**Minimum optical phonon frequency, formation energy and volume per atom of crystals that contain silicon**

The following table gives calculated values of minimum optical phonon frequency, formation energy and volume per atom for 9 crystals that contain silicon. All calculations used MACE-MPA-0 and were run in MACE.

| crystal | min. optical phonon at Γ (cm⁻¹) | formation energy (eV/atom) | volume per atom (Å³) |
|---|---|---|---|
| Sc2Si3N4O3 (P-42_1m) | −122 | −2.037 | 11.405 |
| Zr2TiMoSi4 (Pm) | 118 | −0.710 | 16.058 |
| LaRu3Si2 (P6/mmm) | 63 | −0.664 | 16.970 |
| MnFe2Si (Heusler) | 198 | −0.342 | 10.853 |
| TaNbV2Si4 (Pmmm) | −106 | −0.239 | 14.402 |
| Si2Ge3 (R3m) | 53 | 0.019 | 22.041 |
| ZrSi2Ge3 (I-4m2) | 41 | 0.178 | 23.749 |
| Si6SnPb (R3m) | 62 | 0.212 | 24.285 |
| HfSiGe2 (P3m1) | −54 | 0.219 | 23.852 |

Crystals with a higher formation energy tend to have a larger volume per atom as well. Compare MnFe2Si and Zr2TiMoSi4: the formation energy is −0.342 eV/atom for MnFe2Si and −0.710 eV/atom for Zr2TiMoSi4, so MnFe2Si has the higher formation energy. Its volume per atom, however, is smaller: 10.853 Å³ against 16.058 Å³.

The formation energy is highest for HfSiGe2 and lowest for Sc2Si3N4O3, at 0.219 eV/atom and −2.037 eV/atom respectively. Of the crystals in the table, 3 contain germanium. Their mean formation energy is 0.139 eV/atom, against −0.630 eV/atom for the others. In the table, a negative phonon frequency denotes an imaginary frequency. Its presence shows that the structure is not stable in this form. Calculations of this kind do not show whether all of these crystals can be made. Some of them exist only on paper.